**Volume per atom, band gap and lattice parameter c of crystals of space group R3c, calculated values**

Using GPAW with LDA, the volume per atom, band gap and lattice parameter c were calculated for 9 crystals of space group R3c, and the results are collected below.

```
crystal  volume per atom (Å³)  band gap (eV)   c (Å)
ZnSnO3                   10.8           1.54  13.823
GaInS3                   19.4           0.37  16.878
LiTaO3                   10.2           3.84  13.651
AlBiS3                   20.4           1.19  16.360
LuAlO3                    9.8           5.28  12.616
ScGaO3                   10.4           4.01  13.638
LiNbO3                   10.2           3.73  13.670
GaInO3                   10.8           1.87  13.698
AlGaS3                   17.2           1.63  16.333
```

- In terms of volume per atom, AlBiS3 (20.4 Å³) and LuAlO3 (9.8 Å³) mark the two ends of the range.
- Lattice parameter c and volume per atom broadly go together in this set, with a larger lattice parameter c usually matched by a larger volume per atom.
- The tendency does not hold for LiNbO3 and ScGaO3. Although LiNbO3 has a larger lattice parameter c (13.670 Å, against 13.638 Å for ScGaO3), its volume per atom of 10.2 Å³ is smaller than the 10.4 Å³ of ScGaO3.
- Averaged over the 3 crystals that contain sulfur, the volume per atom is 19.0 Å³. For the remaining crystals the mean is 10.4 Å³.

With LDA, volumes are generally underestimated by a small margin. The calculated densities are correspondingly a little too high.